We calculated the maximum zone-centre phonon frequency without LO shift, minimum optical phonon frequency and mean nearest-neighbour distance of 15 crystals that contain sulfur using HISS as implemented in the unnamed plane-wave code, and the results are collected in the following table.

```
crystal,structure,"max. phonon at Γ, no LO shift (cm⁻¹)",min. optical phonon at Γ (cm⁻¹),mean nearest-neighbour distance (Å)
TiS,NiAs type,355.80,267,2.450
NbS,NiAs type,399.47,160,2.502
Li2Al2SeS3,C2,447.65,112,2.311
GeS2,I-42d,429.94,103,2.207
AlCu2BS4,I-4,664.85,91,2.068
AlCuS2,I-42d,455.27,84,2.272
Al2Cu2SeS3,C2,450.54,78,2.288
Ga2Cu2Se3S,C2,352.65,70,2.337
Ga2TeSeS,Cc,373.25,49,2.371
TiS2,P4_2/mnm,427.97,49,2.348
TiS2,rutile,428.01,49,2.348
Al2Ag2SeS3,C2,448.93,42,2.346
SnS,Pnma,311.26,41,2.614
ZnS,P6_3mc,355.54,35,2.334
Ta2S5,Cmmm,416.05,-249,2.369
```

The mean nearest-neighbour distance ranges from 2.068 Å for AlCu2BS4 to 2.614 Å for SnS. Across the table, the maximum zone-centre phonon frequency without LO shift generally runs opposite to the mean nearest-neighbour distance: where the mean nearest-neighbour distance is larger, the maximum zone-centre phonon frequency without LO shift is usually lower. For NbS and Ga2Cu2Se3S the tendency does not hold. With 2.502 Å, the mean nearest-neighbour distance of NbS is larger than the 2.337 Å of Ga2Cu2Se3S, yet its maximum zone-centre phonon frequency without LO shift, 399.47 cm⁻¹, is higher than 352.65 cm⁻¹. Negative entries among the phonon frequencies in this table stand for imaginary modes, and their presence means that the corresponding structure is unstable in this form. These calculations do not establish that all of the crystals can be made. Some of them exist only on paper.